Calculated minimum direct gap and ionisation energy of films that contain aluminium

The following table gives the minimum direct gap and ionisation energy of 11 films that contain aluminium, as calculated with RPBE in SIESTA 5.4.2. Structural relaxation had been carried out separately, with PBEsol, prior to these calculations.

| crystal | crystal structure | film | minimum direct gap (eV) | ionisation energy (eV) |
|---|---|---|---|---|
| Al2O3(10-11) | R-3c | 5.9 Å | 5.076 | 8.1 |
| LiAlO2(001) | P4_12_12 | 7.8 Å | 3.922 | 6.2 |
| Al4SiO8(001) | C2/m | 7.4 Å | 2.506 | 6.4 |
| AlInO3(010) | Cc | 6.1 Å | 2.195 | 6.3 |
| AlIn2AsP2(11-20) | P3m1 | 4.1 Å | 2.132 | 5.3 |
| Li2AlAuAs2(11-20) | R3m | 4.3 Å | 1.900 | 4.4 |
| Y2AlInN4(11-20) | P3m1 | 3.6 Å | 1.772 | 3.4 |
| AlIn3P4(11-20) | P3m1 | 6.1 Å | 1.305 | 5.3 |
| AlGa2SbAs2(100) | Imm2 | 4.1 Å | 1.240 | 4.7 |
| Al3As2P(100) | I-4m2 | 9.9 Å | 1.133 | 5.2 |
| Sc2AlN3(010) | C2/c | 13.9 Å | 0.777 | 3.6 |

The minimum direct gap was largest for Al2O3(10-11), at 5.076 eV, and smallest for Sc2AlN3(010), at 0.777 eV. A tendency was apparent for the minimum direct gap to be larger in crystals whose ionisation energy was higher.

A comparison of Al3As2P(100) and Y2AlInN4(11-20) gave a contrary result: Al3As2P(100) had a higher ionisation energy (5.2 eV, against 3.4 eV for Y2AlInN4(11-20)), but its minimum direct gap was smaller (1.133 eV, against 1.772 eV). For the rest of the table the mean minimum direct gap was 1.466 eV, whereas for the 4 crystals that contain oxygen it was 3.425 eV.